## Calculated minimum direct gap and mean nearest-neighbour distance for single layers that contain chlorine

For 11 single layers that contain chlorine, the minimum direct gap and mean nearest-neighbour distance were calculated with PBEsol using GPAW, and the results are collected in the table below.

\begin{tabular}{lrr}
\hline
crystal & minimum direct gap (eV) & mean nearest-neighbour distance (Å) \\
\hline
CaCl2 & 5.992 & 2.73 \\
YCl3 & 5.047 & 2.62 \\
GaCl3 & 3.923 & 2.37 \\
LiBiCl4 & 3.084 & 2.63 \\
BiSbCl6 & 2.868 & 2.67 \\
YTeCl & 2.092 & 2.86 \\
TiCdCl6 & 2.053 & 2.38 \\
HfTiN2Cl2 & 1.895 & 2.25 \\
Bi2PICl2 & 1.315 & 2.73 \\
Zr2As2BrCl & 1.162 & 2.65 \\
Ti4BrN4Cl3 & 0.538 & 2.15 \\
\hline
\end{tabular}

Of the crystals listed, YTeCl has the largest mean nearest-neighbour distance, at 2.86 Å, and Ti4BrN4Cl3 the smallest mean nearest-neighbour distance, at 2.15 Å. There is no evident trend linking the minimum direct gap to the mean nearest-neighbour distance across these entries.